### Computed Poisson's ratio and Debye temperature for a set of crystals that contain oxygen

Listed below are Poisson's ratio and Debye temperature for 8 crystals that contain oxygen. None of the values is measured, since all come from rSCAN calculations in VASP 6.6.1.

```
crystal,structure,Poisson's ratio,elastic Debye temperature (K)
MgO,rock salt,0.18,971.07
GeO2,rutile,0.26,770.51
CaO,rock salt,0.22,677.23
SnO2,rutile,0.30,551.74
MgCdO2,P4/mmm,0.29,522.02
HfPbO3,cubic perovskite,0.28,423.02
CdO,rock salt,0.34,364.65
BaO,rock salt,0.29,300.05
```

Across the table, the Poisson's ratio is highest for CdO and lowest for MgO. The two values are 0.34 and 0.18. In most cases, a higher Debye temperature goes with a lower Poisson's ratio. The trend does not hold for SnO2 relative to HfPbO3. The Debye temperature is higher for SnO2 (551.74 K) than for HfPbO3 (423.02 K). The Poisson's ratio of SnO2 (0.30) is nonetheless higher than that of HfPbO3 (0.28).